### Mean nearest-neighbour distance, surface energy and work function of films with (100) faces

For 16 films with (100) faces I calculated mean nearest-neighbour distance, surface energy and work function with PBEsol. The runs were done in the unnamed plane-wave code, and the results are in the table.

| crystal | crystal structure | film | mean nearest-neighbour distance (Å) | surface energy (J/m²) | work function (eV) |
|---|---|---|---|---|---|
| VNi2(100) | Immm | 6.2 Å | 2.39 | 2.992 | 4.50 |
| FeCo2Ni2(100) | C2/m | 3.5 Å | 2.35 | 2.873 | 4.69 |
| Nb2Ni(100) | I4/mcm | 12.3 Å | 2.52 | 2.760 | 3.77 |
| Fe5Ni2(100) | C2/m | 12.2 Å | 2.40 | 2.702 | 4.74 |
| TiO(100) | C2/m | 9.7 Å | 1.95 | 2.499 | 2.72 |
| PdPt4(100) | C2/m | 4.0 Å | 2.67 | 2.200 | 5.73 |
| TaAl3(100) | I4/mmm | 15.3 Å | 2.69 | 2.147 | 4.38 |
| MgZn4O5(100) | C2/m | 8.7 Å | 1.98 | 2.042 | 4.99 |
| TiVGe2(100) | Imm2 | 8.0 Å | 2.53 | 1.834 | 3.96 |
| NiSi(100) | Pmmn | 8.8 Å | 2.30 | 1.811 | 4.86 |
| Al2NiPt(100) | P2_1 | 14.2 Å | 2.46 | 1.798 | 4.54 |
| TiNiGe2(100) | Pmn2_1 | 3.9 Å | 2.43 | 1.272 | 4.54 |
| GaPd2Sb(100) | Pmn2_1 | 7.4 Å | 2.52 | 1.154 | 4.63 |
| NiBiP(100) | Pca2_1 | 9.0 Å | 2.36 | 0.420 | 4.19 |
| Na3Sn(100) | I4/mmm | 9.6 Å | 3.19 | 0.396 | 2.96 |
| TlCu2Se2(100) | I4/mmm | 3.8 Å | 2.45 | 0.357 | 4.91 |

Knowing the work function of a crystal here tells you little about its mean nearest-neighbour distance. The work function of PdPt4(100) is the largest in the set (5.73 eV), and that of TiO(100) is the smallest (2.72 eV).